**Calculated values of volume per atom and formation energy across crystals of space group Pmm2 that contain ruthenium**

The table below collects the volume per atom and formation energy for 12 crystals of space group Pmm2 that contain ruthenium. Every value comes from an r2SCAN calculation carried out in the unnamed code.

| crystal | volume per atom (Å³) | formation energy (eV/atom) |
|---|---|---|
| Ta2NbRuN4 | 10.695 | -0.803 |
| Co2NiRuSi8 | 13.180 | -0.382 |
| AlCuRu2 | 13.255 | -0.074 |
| RhRu11 | 13.505 | -0.005 |
| RhRu5 | 13.519 | -0.001 |
| IrRu11 | 13.545 | -0.023 |
| Co2PdRuSi8 | 13.825 | -0.330 |
| CoNiIrRuSi8 | 13.848 | -0.405 |
| Co2PtRuSi8 | 13.862 | -0.391 |
| PtRuW2 | 14.952 | -0.090 |
| PtIr2RuSi8 | 15.304 | -0.460 |
| Pd2PtRuSi8 | 15.550 | -0.307 |

The volume per atom is largest for Pd2PtRuSi8, with 15.550 Å³, and smallest for Ta2NbRuN4, with 10.695 Å³. The volumes per atom do not follow the formation energies in any clear way across this set. The volume per atom increases throughout the series Co2NiRuSi8 13.180 Å³, Co2PdRuSi8 13.825 Å³, Co2PtRuSi8 13.862 Å³, in which only one element changes, going down its group.